### Results for crystals that contain silicon: mean nearest-neighbour distance and effective hole mass

The following table contains the calculated mean nearest-neighbour distance and effective hole mass for 6 crystals that contain silicon. All values were obtained with PBE in VASP.

\begin{tabular}{lrr}
\hline
crystal & mean nearest-neighbour distance (Å) & hole mass (mₑ) \\
\hline
Si5Ge3 (Cm) & 2.397 & 0.152 \\
Si5SnC6 (P31m) & 1.915 & 0.654 \\
HfSiGePbO8 (P-1) & 1.892 & 1.824 \\
Mg3ZnSi2Ge2N8 (P1) & 1.868 & 1.361 \\
Mg2ZnSiO5 (Cmme) & 1.817 & 1.701 \\
SiGePbO6 (P2) & 1.720 & 3.173 \\
\hline
\end{tabular}

A tendency was seen for the mean nearest-neighbour distance to be smaller in crystals with a larger effective hole mass. For HfSiGePbO8 and Mg3ZnSi2Ge2N8, the relation was reversed: HfSiGePbO8 had the larger effective hole mass (1.824 mₑ, compared with 1.361 mₑ), yet its mean nearest-neighbour distance (1.892 Å) was larger than that of Mg3ZnSi2Ge2N8 (1.868 Å). Of the crystals in the table, Si5Ge3 had the largest mean nearest-neighbour distance (2.397 Å) and SiGePbO6 the smallest mean nearest-neighbour distance (1.720 Å).